**Calculated density of states near the Fermi level, maximum atomic spin moment and formation energy of crystals of space group Pm**

The table below lists the calculated density of states near the Fermi level, maximum atomic spin moment and formation energy of 6 crystals of space group Pm, obtained with PBE in GPAW. The mean atomic mass in the table requires no calculation, since it follows from the formula.

| crystal | DOS within 0.2 eV of the Fermi level (states/eV per atom) | mean atomic mass (u) | max. spin moment of an atom (μB) | formation energy (eV/atom) |
|---|---|---|---|---|
| GaFe3Mo3Ge | 0.7 | 75 | 2.18 | 0.013 |
| Fe3OsB4 | 0.7 | 50 | 1.66 | -0.251 |
| Fe3NiB4 | 0.6 | 34 | 1.02 | -0.335 |
| VCoPt2Si4 | 0.6 | 77 | 0.90 | -0.486 |
| CoNiRu2Si4 | 0.3 | 54 | 0.35 | -0.528 |
| Hf3MoSi4 | 0.5 | 93 | 0.43 | -0.630 |

The maximum atomic spin moment and the density of states near the Fermi level tend to rise together, with a larger maximum atomic spin moment generally accompanied by a higher density of states near the Fermi level. On average, the maximum atomic spin moment comes to 0.56 μB for the 3 crystals that contain silicon and to 1.62 μB for the others. Of all entries, GaFe3Mo3Ge shows the largest maximum atomic spin moment, 2.18 μB, and CoNiRu2Si4 the smallest, 0.35 μB.